Below are ionisation energy, electron affinity and minimum direct gap of 8 films with (11-20) faces that contain carbon. The values come from PBE calculations run in the unnamed code.

| crystal | crystal structure | film | ionisation energy (eV) | electron affinity (eV) | minimum direct gap (eV) |
|---|---|---|---|---|---|
| In2CS(11-20) | R3m | 5.8 Å | 4.8 | 4.36 | 0.406 |
| Si3GeSn2C4(11-20) | P3m1 | 3.4 Å | 4.7 | 3.80 | 0.895 |
| Ge2SnPb3C2(11-20) | P3m1 | 4.1 Å | 4.5 | 4.04 | 0.548 |
| Ge2Sn3C(11-20) | P3m1 | 4.1 Å | 4.5 | 4.04 | 0.614 |
| Si3PbC4(11-20) | P3m1 | 6.5 Å | 4.4 | 4.00 | 0.402 |
| Al8SiGeC4(11-20) | – | 7 Å, Ge at the surface | 4.2 | 3.90 | 0.528 |
| Sc2SeC(11-20) | R3m | 7.6 Å | 3.9 | 2.91 | 1.022 |
| K2PtC2(11-20) | P-3m1 | 5.2 Å | 1.3 | 0.68 | 1.022 |

In2CS(11-20) has the largest electron affinity, 4.36 eV. K2PtC2(11-20) has the smallest, 0.68 eV. A higher ionisation energy generally goes with a larger electron affinity, though not in every case. Si3GeSn2C4(11-20) and Si3PbC4(11-20) break the pattern. Ionisation energy: 4.7 eV for Si3GeSn2C4(11-20), 4.4 eV for Si3PbC4(11-20). Electron affinity: 3.80 eV for Si3GeSn2C4(11-20), 4.00 eV for Si3PbC4(11-20), so the electron affinity of Si3GeSn2C4(11-20) is smaller.